**Computed minimum direct gap and mean nearest-neighbour distance of films with (11-20) faces**

We calculated minimum direct gap and mean nearest-neighbour distance for 10 films with (11-20) faces. The runs used PBE in Quantum ESPRESSO 7.5. Results are in the table.

| crystal | crystal structure | film | minimum direct gap (eV) | mean nearest-neighbour distance (Å) |
|---|---|---|---|---|
| Pb2TeS(11-20) | R-3m | 8.9 Å | 1.30 | 2.841 |
| Pb5SeS4(11-20) | R-3m | 8.6 Å | 1.40 | 2.768 |
| In6BiSb3P2(11-20) | – | 7 Å, P at the surface | 0.48 | 2.748 |
| CaCd2As2(11-20) | P-3m1 | 4.5 Å | 1.06 | 2.744 |
| ZnCd2Hg2Te5(11-20) | R3m | 4.6 Å | 1.63 | 2.738 |
| GaIn2SbP2(11-20) | P3m1 | 6.4 Å | 0.55 | 2.538 |
| ZnCdSe2(11-20) | P3m1 | 8.4 Å | 1.71 | 2.489 |
| AlIn2AsP2(11-20) | P3m1 | 4.2 Å | 1.98 | 2.441 |
| AlBiO3(11-20) | R3c | 10.8 Å | 2.47 | 1.943 |
| AlGa2N3(11-20) | P3m1 | 6.4 Å | 1.86 | 1.872 |

Pb2TeS(11-20) has the largest mean nearest-neighbour distance in the table, at 2.841 Å. AlGa2N3(11-20) has the smallest, at 1.872 Å. Sorting by minimum direct gap roughly reverses the order by mean nearest-neighbour distance. A larger minimum direct gap mostly means a smaller mean nearest-neighbour distance. Pb5SeS4(11-20) and GaIn2SbP2(11-20) go against this. Pb5SeS4(11-20) has the larger minimum direct gap (1.40 eV against 0.55 eV), yet its mean nearest-neighbour distance is larger: 2.768 Å against 2.538 Å.